# Point defects in crystals that contain sulfur: maximum shift of a host atom, defect formation energy and outward shift of the neighbours

All values in this table were calculated with PET-OMat-S+D3(BJ), using UPET 0.3.1. It covers the maximum shift of a host atom, defect formation energy and outward shift of the neighbours of 11 point defects in crystals that contain sulfur.

| crystal | crystal structure | defect | max. shift of a host atom (Å) | defect formation energy (eV) | mean outward shift of neighbours (Å) |
|---|---|---|---|---|---|
| W3MoSe7S | P3m1 | Se vacancy (site 5 of 7), cell of 35 atoms | 0.07 | 3.231 | 0.000 |
| Ga2TeS2 | I4_1md | S vacancy, cell of 29 atoms | 0.97 | 2.283 | 0.024 |
| W4TeS7 | P3m1 | S vacancy (site 3 of 7), cell of 35 atoms | 0.05 | 3.731 | -0.011 |
| MgZn2S3 | R3m | S vacancy (next to 4 Zn), cell of 23 atoms | 0.64 | 3.908 | -0.194 |
| HfSeS | P2_1/m | Se-on-S antisite, cell of 24 atoms | 0.03 | 0.554 | 0.027 |
| ZrHf3Se3S5 | Pm | S vacancy (site 4 of 5), cell of 35 atoms | 0.37 | 3.323 | 0.345 |
| W2Mo2Se3S5 | P3m1 | W-on-Mo antisite (site 1 of 2), cell of 36 atoms | 0.01 | 0.190 | 0.002 |
| WS2 | P6_3/mmc | W vacancy, cell of 23 atoms | 0.06 | 3.483 | -0.034 |
| Se5S | C2 | S-on-Se antisite (site 2 of 3), cell of 36 atoms | 0.08 | 0.017 | -0.067 |
| GaIn3Se3S | P3m1 | In-on-Ga antisite, cell of 32 atoms | 0.17 | 0.040 | 0.127 |
| Li5CuSO2 | P4/mmm | Li-on-Cu antisite, cell of 36 atoms | 0.04 | -1.802 | -0.043 |

- The upper end of the outward shift of the neighbours range was 0.345 Å, for the S vacancy in ZrHf3Se3S5. The lower end was -0.194 Å, for the S vacancy in MgZn2S3.
- The defect formation energy did not follow the outward shift of the neighbours in any evident way.
- Averaged over the 6 crystals that contain selenium, the outward shift of the neighbours was 0.072 Å. For the rest it was -0.052 Å.

The defects were treated as neutral. Energies were referenced to exchange of atoms with the pure elements.